For 10 crystals of space group I4/mcm that contain oxygen, we calculated the band gaps with r2SCAN as implemented in VASP 6.6.1. The geometries come from an earlier relaxation with PBEsol. The mean atomic mass in the table is not a result of the calculations. It follows directly from the chemical formula.

\begin{tabular}{lrr}
\hline
crystal & mean atomic mass (u) & band gap (eV) \\
\hline
EuTiO3 & 49.56 & 0.000 \\
BaSnO3 & 60.81 & 1.538 \\
ScInO3 & 41.55 & 1.700 \\
SrSnO3 & 50.87 & 2.547 \\
ScAlO3 & 23.99 & 3.193 \\
BaZrO3 & 55.31 & 3.758 \\
LaAlO3 & 42.78 & 4.081 \\
YAlO3 & 32.78 & 4.258 \\
LuAlO3 & 49.99 & 4.573 \\
SrHfO3 & 62.82 & 4.710 \\
\hline
\end{tabular}

In this table, the mean atomic mass and the band gap show no clear relation. The band gap is largest for SrHfO3 and smallest for EuTiO3.

A similar mean atomic mass does not guarantee a similar band gap. SrSnO3 and LuAlO3 have a mean atomic mass of 50.87 u and 49.99 u but a band gap of 2.547 eV and 4.573 eV. The series ScAlO3 3.193 eV, YAlO3 4.258 eV, LaAlO3 4.081 eV replaces one element by the next one down its group. The band gap does not follow this order in a single direction.